This section collects Fermi velocity, longitudinal speed of sound and Debye temperature for 7 crystals that contain molybdenum. The values are results of r2SCAN calculations carried out with the unnamed plane-wave code.

```
crystal	mean Fermi velocity (×10⁵ m/s)	longitudinal speed of sound (km/s)	elastic Debye temperature (K)
W3Mo (Fm-3m)	6.23	5.490	396
WMo (CsCl type)	6.60	5.773	416
NbMo (CsCl type)	8.77	5.914	378
WMoN2 (P-6m2)	6.36	6.898	560
TaMoN2 (P-6m2)	4.68	7.165	612
NbMoN2 (P-6m2)	4.81	8.412	722
VMoN2 (P-6m2)	4.34	9.304	863
```

At the upper end of the longitudinal speed of sound column stands VMoN2 with 9.304 km/s. At the lower end stands W3Mo with 5.490 km/s. The Debye temperature and the longitudinal speed of sound tend to rise together: a higher Debye temperature usually comes with a higher longitudinal speed of sound.

Not every pair follows the rule. For W3Mo the Debye temperature is 396 K and for NbMo it is 378 K, yet the longitudinal speed of sound of W3Mo (5.490 km/s) is lower than that of NbMo (5.914 km/s). The mean longitudinal speed of sound is 5.726 km/s for the crystals outside the group of 4 that contain nitrogen, and 7.945 km/s within that group. The series VMoN2 9.304 km/s, NbMoN2 8.412 km/s, TaMoN2 7.165 km/s replaces one element by the next one down the same group, and the longitudinal speed of sound decreases with every step.